Densities computed for crystals of space group P-6m2

Here are 12 crystals of space group P-6m2 with their densities. The values were calculated with PBEsol, using VASP. I should add that the mean atomic mass was not calculated in the runs. You get it from the formula alone.

| crystal | density (g/cm³) | mean atomic mass (u) |
|---|---|---|
| Ca3Ge2 | 3.1 | 53 |
| CaAuSi | 7.1 | 88 |
| SrMg3 | 2.3 | 40 |
| LiInPt | 11.1 | 106 |
| Na | 1.1 | 23 |
| Tl2BiN3 | 9.4 | 110 |
| Ni7Ge4 | 8.8 | 64 |
| GaO | 5.3 | 43 |
| TiSi2 | 4.0 | 35 |
| Pd2BiSb | 10.7 | 136 |
| K2AuH3 | 4.9 | 46 |
| KCdCO3F | 3.9 | 33 |

The density is highest for LiInPt (11.1 g/cm³) and lowest for Na (1.1 g/cm³). On the whole, the density goes up with the mean atomic mass: where the mean atomic mass is higher, the density is mostly higher too. The tendency does not hold for Ca3Ge2 and GaO. Although Ca3Ge2 has a higher mean atomic mass (53 u against 43 u), its density (3.1 g/cm³) is lower than that of GaO (5.3 g/cm³). Although the atoms of Ca3Ge2 are heavier than those of GaO, Ca3Ge2 is less dense. Each atom takes up more room, 28.5 Å³ against 13.4 Å³, and because density is mean atomic mass divided by volume per atom, that difference outweighs the larger mass. Another pair that does not fit is SrMg3 and KCdCO3F. Although SrMg3 has the higher mean atomic mass, at 40 u versus 33 u, its density is lower: 2.3 g/cm³ against 3.9 g/cm³ for KCdCO3F. SrMg3 is less dense than KCdCO3F even with its heavier atoms. The whole explanation is volume: SrMg3 has 28.8 Å³ per atom, KCdCO3F has 13.9 Å³. Density being mean atomic mass over volume per atom, the larger volume decides it.